Using the unnamed code and r2SCAN+D3(BJ)-ATM, we calculated the elastic constant C11 and elastic constant C13 of 7 crystals of three elements, and the table that follows lists them for each crystal.

| crystal | structure | C11 (GPa) | C13 (GPa) |
|---|---|---|---|
| ZrTiS4 | P-3m1 | 145.9 | 8.16 |
| MoSeS | P-6m2 | 206.6 | 9.60 |
| Au2BrF | I4_1md | 33.0 | 24.27 |
| Ge3Sn3N8 | R-3m | 419.4 | 96.61 |
| TiAl2Ag | P4/mmm | 212.6 | 105.02 |
| ScInO3 | R3c | 312.6 | 124.05 |
| SnSiO4 | P-42_1m | 330.2 | 171.09 |

If you plot the elastic constant C13 against the elastic constant C11, most points follow a rising trend, so a higher elastic constant C11 usually means a higher elastic constant C13. Contrary to this tendency, Ge3Sn3N8 has a higher elastic constant C11 than ScInO3 (419.4 GPa against 312.6 GPa), while its elastic constant C13 is lower (96.61 GPa against 124.05 GPa).